Table of maximum gap near the Fermi level and distance to the site's neighbours for point defects in crystals that contain oxygen

This table gives maximum gap near the Fermi level and distance to the site's neighbours for 15 point defects in crystals that contain oxygen. None of these values are measured. They come from BEEF-vdW calculations carried out in VASP.

| crystal | crystal structure | defect | max. gap near the Fermi level (eV) | mean distance to neighbours (Å) |
|---|---|---|---|---|
| SiO2 | P3_221 | Cd-doped, cell of 54 atoms | 4.800 | 2.106 |
| MgO | rock salt | Ti-doped, cell of 54 atoms | 4.539 | 2.189 |
| Y2Si2O7 | C2/m | Hf-doped, cell of 33 atoms | 4.473 | 2.190 |
| HfO2 | Pca2_1 | 25% Y | 4.308 | 2.316 |
| Ba3SiO5 | I4/mcm | S-doped, cell of 36 atoms | 3.709 | 2.117 |
| LiTaO3 | R3c | 25% Ga | 3.592 | 2.007 |
| LaGaO3 | R-3c | Al-doped, cell of 40 atoms | 3.546 | 1.940 |
| MgAl2O4 | Cmcm | Se-doped, cell of 70 atoms | 3.301 | 2.287 |
| ZnSiO3 | R-3 | B-doped, cell of 40 atoms | 3.092 | 2.077 |
| TiO2 | I4_1/amd | Ge-doped, cell of 54 atoms | 2.164 | 1.927 |
| SrTiO3 | I4/mcm | Pb-doped, cell of 40 atoms | 1.946 | 2.139 |
| SnO2 | Pbcn | H-doped, cell of 24 atoms | 1.419 | 2.224 |
| ZnO | wurtzite | Te-doped, cell of 36 atoms | 1.097 | 2.368 |
| WO3 | P4/nmm | 25% Bi | 0.628 | 2.077 |
| GaInO3 | P6_3/mmc | Ni-doped, cell of 40 atoms | 0.331 | 1.954 |

Of all the crystals listed, Te-doped ZnO has the largest distance to the site's neighbours, at 2.368 Å. The smallest value belongs to Ge-doped TiO2, at 1.927 Å. In this table there is no clear relation between the maximum gap near the Fermi level and the distance to the site's neighbours.